# Crystals that contain oxygen and their minimum optical phonon frequency, bulk modulus and transverse speed of sound

This table gives minimum optical phonon frequency, bulk modulus and transverse speed of sound for 13 crystals that contain oxygen. The values are not measured. They were calculated with SevenNet-l3i5, using SevenNet 0.13.0.

```
crystal                    min. optical phonon at Γ (cm⁻¹)  bulk modulus (GPa)  transverse speed of sound (km/s)
Sc2Sn2O7 (Fd-3m)                                     -81.1              168.76                              3.86
Nb3VO8 (Pmmm)                                        -89.8              177.00                              3.36
PbTiO3 (cubic perovskite)                           -187.6              169.43                              3.28
NiSnO3 (R3c)                                         139.2              160.97                              3.22
Al4GaBi3O12 (R3)                                      74.7              145.28                              3.20
YScAlBiO6 (R3)                                       106.2              142.66                              3.11
Na2CuO2 (I4/mmm)                                     122.1               43.01                              2.64
TiNbO4 (Imm2)                                         89.3              102.64                              2.62
AlGaIn2S5O (Cm)                                       41.7               63.41                              2.24
LaLuTa2O8 (P2)                                        39.4              102.18                              2.18
Tl2CO (P3m1)                                          45.0               68.21                              1.62
GaBiO3 (C2/m)                                         42.5              104.62                              1.54
LiAg2AsO4 (I-42m)                                     56.5               63.78                              1.40
```

Of all crystals in the table, Nb3VO8 has the highest bulk modulus and Na2CuO2 the lowest. Crystals with a higher transverse speed of sound mostly have a higher bulk modulus as well. This is a tendency, not a strict rule. The tendency does not hold for Na2CuO2 and GaBiO3. For Na2CuO2, the transverse speed of sound is 2.64 km/s and the bulk modulus is 43.01 GPa. For GaBiO3, they are 1.54 km/s and 104.62 GPa. So Na2CuO2 has the higher transverse speed of sound but the lower bulk modulus. When a phonon frequency in the table is negative, read it as imaginary. A structure with imaginary frequencies is not stable in the form in which it was computed.